Using VASP and LDA, I worked out the density of states near the Fermi level and maximum shift of a host atom of 6 point defects in crystals that contain silver. The results are gathered in the table.

```
crystal   crystal structure                                                             defect  DOS within 0.4 eV of the Fermi level (states/eV per atom)  max. shift of a host atom (Å)
SrAg2Sn2             I4/mmm                                       Sn vacancy, cell of 24 atoms                                                      0.434                           1.28
InAgAu3                P3m1  In-on-Au antisite (next to 3 Ag, 6 Au and 2 In), cell of 30 atoms                                                      0.323                           0.57
Mg2Cu3Ag               R-3m                                       Mg vacancy, cell of 23 atoms                                                      0.348                           0.32
YInAg4                F-43m                                 Ag-on-Y antisite, cell of 24 atoms                                                      0.332                           0.27
MgAg                   R-3m                                       Mg vacancy, cell of 31 atoms                                                      0.321                           0.08
AlAg                WC type                                       Al vacancy, cell of 35 atoms                                                      0.237                           0.07
```

Crystals with a larger maximum shift of a host atom mostly turn out to have a higher density of states near the Fermi level as well. The rule does not hold for the In-on-Au antisite in InAgAu3 compared with the Mg vacancy in Mg2Cu3Ag. Its maximum shift of a host atom is larger (0.57 Å versus 0.32 Å), but its density of states near the Fermi level is lower (0.323 states/eV per atom versus 0.348 states/eV per atom). The largest maximum shift of a host atom in the table belongs to the Sn vacancy in SrAg2Sn2, at 1.28 Å, and the smallest to the Al vacancy in AlAg, at 0.07 Å.